## Shear modulus, density and elastic constant C44 computed for a set of crystals of space group I4/mmm

The values of shear modulus, density and elastic constant C44 shown here for 7 crystals of space group I4/mmm were obtained from calculations with MACE-MPA-0, run in MACE.

```
crystal   shear modulus (GPa)  density (g/cm³)  C44 (GPa)
Nb8Sn                      36              8.5       28.2
Ba3Ru2O7                   47              6.7       47.3
Zn2Ni5Cu                   65              8.7      107.6
MnFe2                      67              8.4      132.8
TiNbSi4                    72              4.2       83.8
Ni3Ru4                    126             10.7      153.9
Zr3HfN4                   126              8.7      100.4
```

There is a general tendency for a higher shear modulus to go with a higher elastic constant C44. A departure from this pattern is seen for TiNbSi4 and Zn2Ni5Cu. Their shear moduli are 72 GPa and 65 GPa, so TiNbSi4 has the higher shear modulus, but the elastic constants C44 are 83.8 GPa and 107.6 GPa, so the elastic constant C44 of TiNbSi4 is lower.